### Calculated lattice parameter a and longitudinal speed of sound of crystals with the rock-salt structure

Each of the 12 crystals with the rock-salt structure below appears with its lattice parameter a and longitudinal speed of sound. The values come from calculations with PET-OMAD-S in UPET.

| crystal | a (Å) | longitudinal speed of sound (km/s) |
|---|---|---|
| TaB | 4.569 | 5.942 |
| NbP | 5.032 | 6.172 |
| ZnS | 5.018 | 5.469 |
| SnSe | 5.946 | 3.731 |
| MgTe | 5.904 | 4.372 |
| AlN | 4.047 | 11.554 |
| GaP | 5.089 | 4.958 |
| LaS | 5.824 | 4.946 |
| KCl | 6.242 | 3.900 |
| AgI | 5.986 | 2.851 |
| SrS | 5.970 | 5.023 |
| ZrP | 5.233 | 6.197 |

- The lattice parameter a and the longitudinal speed of sound mostly move in opposite directions in this table.
- Compare ZrP with ZnS: the lattice parameter a of ZrP, 5.233 Å, exceeds that of ZnS, 5.018 Å, yet the longitudinal speed of sound of ZrP, 6.197 km/s, is higher than the 5.469 km/s of ZnS.
- At the top of the range in longitudinal speed of sound stands AlN with 11.554 km/s. At the bottom stands AgI with 2.851 km/s.